### Point defects in crystals that contain carbon, distance to the site's neighbours and density of states near the Fermi level

The distance to the site's neighbours and density of states near the Fermi level in this table come from PBE calculations in VASP 6.6.1 and cover 13 point defects in crystals that contain carbon.

| crystal | crystal structure | defect | mean distance to neighbours (Å) | DOS within 0.4 eV of the Fermi level (states/eV per atom) |
|---|---|---|---|---|
| ZrC | rock salt | O-doped, cell of 32 atoms | 2.3967 | 0.19 |
| ZrHf2C2N | P3m1 | 12.5% Sn, +2.4% biaxial strain in the (0001) plane | 2.3935 | 0.20 |
| Ti3NbC4 | R-3m | 6.25% P | 2.3616 | 0.26 |
| TiTaC2 | R-3m | P-doped, cell of 28 atoms | 2.3827 | 0.32 |
| TiTa7C8 | Pmmm | 14.3% W | 2.2200 | 0.34 |
| Ti3WC4 | R-3m | 25% B | 2.2462 | 0.38 |
| Ti3NbAl2C2 | P3m1 | S-doped, cell of 32 atoms | 2.2969 | 0.41 |
| V4AlC3 | P6_3/mmc | 5.56% B | 2.1255 | 0.42 |
| Ti5CN4 | I4/m | 6.67% Mn | 2.1197 | 0.44 |
| TaNbCN | Pmm2 | 25% O | 2.2883 | 0.45 |
| Ti3WCN | Imm2 | 20% Mo | 2.0718 | 0.52 |
| Sc3PbC | P4/mmm | 25% N, −1.5% biaxial strain in the (001) plane | 2.2507 | 0.52 |
| Hf2Ti2CN | Pm | 25% V | 2.0880 | 0.54 |

The largest distance to the site's neighbours in the table belongs to O-doped ZrC (2.3967 Å), the smallest to Ti3WCN with 20% Mo (2.0718 Å). I see a general tendency for a higher density of states near the Fermi level to go with a smaller distance to the site's neighbours. TaNbCN with 25% O does not fit the trend. Compared with TiTa7C8 with 14.3% W, its density of states near the Fermi level is higher (0.45 states/eV per atom against 0.34 states/eV per atom), while its distance to the site's neighbours is larger (2.2883 Å against 2.2200 Å).